## Density, effective electron mass and minimum direct gap of crystals that contain tin from calculation

Here you find 12 crystals that contain tin with their density, effective electron mass and minimum direct gap, each calculated with PBEsol in VASP.

| crystal | density (g/cm³) | electron mass (mₑ) | minimum direct gap (eV) |
|---|---|---|---|
| TaInSn2O6 (Fm-3m) | 7.7 | 0.25 | 1.86 |
| GeSn3O8 (P2/m) | 6.7 | 0.18 | 0.87 |
| Sn2OF2 (P4_2/nmc) | 5.7 | 0.47 | 2.18 |
| Ti2SnPb3O9 (P4/mmm) | 8.6 | 0.68 | 1.72 |
| CsLiSnN2 (P-4m2) | 5.0 | 0.21 | 0.79 |
| KGaSnO4 (P6_3) | 3.9 | 0.37 | 2.40 |
| TiPt2SnS8 (C2/m) | 5.5 | 0.36 | 0.63 |
| Si2SnPbO8 (Cmmm) | 6.8 | 0.21 | 0.90 |
| MgCd3Sn4O8 (P3m1) | 6.2 | 0.70 | 0.94 |
| Mg3ZnSi2Sn2O12 (P1) | 4.6 | 0.36 | 2.42 |
| ZrSn2N4 (R3m) | 6.8 | 0.17 | 0.98 |
| SnPbS4 (I-4) | 4.6 | 0.22 | 0.84 |

Knowing the effective electron mass of a crystal here tells you little about its density.